### Calculated density, minimum direct gap and mean nearest-neighbour distance of crystals of three elements

For 18 crystals of three elements, the density, minimum direct gap and mean nearest-neighbour distance given here were calculated with PBEsol, using the unnamed plane-wave code. While the other quantities are calculated, the mean atomic mass is fixed by the chemical formula.

```
crystal   structure  density (g/cm³)  minimum direct gap (eV)  mean nearest-neighbour distance (Å)  mean atomic mass (u)
ZnHg2Te3         C2              8.3                    0.722                               2.6817                141.56
Cd2TeSe        P3m1              5.8                    0.156                               2.6795                107.85
Bi2SO2         Pnnm              9.2                    1.102                               2.4495                 96.40
KBiS2          R-3m              4.9                    1.709                               2.9155                 78.05
SnPbO3         Cmcm              8.9                    2.060                               2.1637                 74.78
InBiO3          R3c              8.6                    3.206                               2.1622                 74.36
PbZrO3         P4mm              8.0                    2.589                               2.1311                 69.28
InBiF4         Cmmm              5.2                    1.721                               2.3264                 66.63
ZrHf3O8        Amm2              9.5                    4.448                               2.0638                 62.89
ZrHf2O6       P-3m1              9.4                    3.642                               2.1827                 60.47
CuBSe2        I-42d              5.8                    1.353                               2.1488                 58.07
ZrHfO4         R-3m              8.6                    3.614                               2.1841                 55.62
Ca4GeN4      P2_1/c              3.5                    1.465                               2.1086                 32.11
Na2PS3         C2/m              2.1                    2.951                               2.3041                 28.86
Sc3V3N8         P-6              3.3                    1.147                               1.8171                 28.55
NbBO4      I4_1/amd              5.3                    2.780                               1.5641                 27.95
Na2TiO3        C2/c              3.6                    3.425                               2.0700                 23.64
LiBF4          Cmcm              2.4                    8.573                               1.4962                 15.62
```

In general, a larger mean nearest-neighbour distance goes together with a higher mean atomic mass in this set, although the relation is not strict. One departure from this pattern concerns Na2PS3 and PbZrO3. The mean nearest-neighbour distance of Na2PS3 is larger (2.3041 Å against 2.1311 Å), while its mean atomic mass is lower (28.86 u against 69.28 u). A further exception is InBiF4, whose mean nearest-neighbour distance is larger than that of SnPbO3 (2.3264 Å against 2.1637 Å), yet whose mean atomic mass, at 66.63 u, is lower than the 74.78 u found for SnPbO3.